## Net spin moments per atom of crystals that contain palladium: calculated values

Using VASP with rSCAN, I calculated the net spin moments per atom of 7 crystals that contain palladium, and these are the values. The geometries used here had been relaxed with PBEsol in advance. Unlike the other columns, the mean atomic mass follows directly from the formula.

| crystal | structure | mean atomic mass (u) | net moment per atom (μB) |
|---|---|---|---|
| Co7Pd2Sn3 | P3m1 | 81.8 | 0.87 |
| MnPd | P4/mmm | 80.7 | 0.00 |
| EuCdCuPd | F-43m | 108.6 | 1.74 |
| CaHoPd2 | Heusler | 104.5 | 0.93 |
| FePd2Ir | Heusler | 115.2 | 0.96 |
| MnFe4Pd2Pt | Pmmm | 85.8 | 2.10 |
| V2FeCoNi6Pd6 | I-42m | 75.5 | 0.73 |

The mean atomic mass and the net spin moment per atom tend to go together: a higher mean atomic mass mostly comes with a larger net spin moment per atom. This does not hold for FePd2Ir and MnFe4Pd2Pt. With 115.2 u against 85.8 u, FePd2Ir has the higher mean atomic mass, yet its net spin moment per atom is smaller: 0.96 μB against 2.10 μB. MnFe4Pd2Pt has the largest net spin moment per atom in the table (2.10 μB), and MnPd has the smallest net spin moment per atom (0.00 μB).